This entry collects the maximum gap near the Fermi level and maximum atomic spin moment of 10 point defects in crystals that contain oxygen. The values are results of N12 calculations performed with VASP. Before these calculations, the structures were relaxed with a different method, r2SCAN.

| crystal | crystal structure | defect | max. gap near the Fermi level (eV) | max. spin moment of an atom (μB) |
|---|---|---|---|---|
| YTaO4 | P2/c | Ca-doped, cell of 24 atoms | 4.1 | 0.07 |
| YGaO3 | Pnma | Cd-doped, cell of 40 atoms | 3.6 | 0.18 |
| Ba2CuO2F | R-3m | Ba vacancy, cell of 41 atoms | 2.6 | 0.19 |
| BaTiO3 | R3m | Na-doped, cell of 45 atoms | 2.3 | 0.04 |
| Sr3Ti2O7 | I4/mmm | In-doped, cell of 48 atoms | 1.8 | 0.10 |
| SrCaTi2O6 | I-42m | Ti vacancy, cell of 39 atoms | 1.7 | 0.41 |
| GeO2 | P3_121 | Ni-doped, cell of 27 atoms | 1.5 | 1.87 |
| LaAlO3 | R-3c | 25% Pb | 1.4 | 0.24 |
| BiFeO3 | R3c | Ga-doped, cell of 40 atoms | 0.7 | 3.61 |
| ZnO | wurtzite | Pd-doped, cell of 36 atoms | 0.4 | 1.12 |

In general, a larger maximum atomic spin moment is accompanied by a smaller maximum gap near the Fermi level, though the relation is not strict. An exception is found in Cd-doped YGaO3 and Na-doped BaTiO3. The maximum atomic spin moment of Cd-doped YGaO3 is larger (0.18 μB against 0.04 μB), but its maximum gap near the Fermi level, at 3.6 eV, is larger than that of Na-doped BaTiO3, at 2.3 eV.

The Ba vacancy in Ba2CuO2F and In-doped Sr3Ti2O7 also run counter to the general trend: with 0.19 μB against 0.10 μB, the Ba vacancy in Ba2CuO2F has the larger maximum atomic spin moment, while its maximum gap near the Fermi level (2.6 eV) is larger than that of In-doped Sr3Ti2O7 (1.8 eV). Of the crystals in the table, Ga-doped BiFeO3 has the largest maximum atomic spin moment, at 3.61 μB, and Na-doped BaTiO3 the smallest, at 0.04 μB.